# Maximum atomic spin moment and gap between filled and empty levels of point defects in crystals that contain calcium

The table we put together listed the maximum atomic spin moment and gap between filled and empty levels of 6 point defects in crystals that contain calcium, all calculated with LAK in VASP 6.6.1. The structures we used had already been relaxed with PBE, a different method from the one used here.

```
crystal   crystal structure                                      defect  max. spin moment of an atom (μB)  gap between filled and empty levels (eV)
CaGa4O7                C2/c  Ga vacancy (site 1 of 2), cell of 23 atoms                             0.738                                      0.75
Ca2WMoO8                 C2                                     6.25% N                             0.553                                      1.47
CaMgF4                 Cmmm                  Sb-doped, cell of 24 atoms                             0.360                                      1.83
Ca4ZnO5                I4/m                                    8.33% Ga                             0.342                                      0.73
CaSe              rock salt                  As-doped, cell of 32 atoms                             0.300                                      0.00
Ca2SiCO6                R32                                      25% Na                             0.192                                      0.00
```

There was a rough trend: a larger maximum atomic spin moment tended to come with a larger gap between filled and empty levels. The Ga vacancy in CaGa4O7 and Sb-doped CaMgF4 were among the cases that broke the trend. With 0.738 μB, the Ga vacancy in CaGa4O7 had a maximum atomic spin moment that was larger than the 0.360 μB of Sb-doped CaMgF4, and still its gap between filled and empty levels of 0.75 eV was smaller than the 1.83 eV of Sb-doped CaMgF4.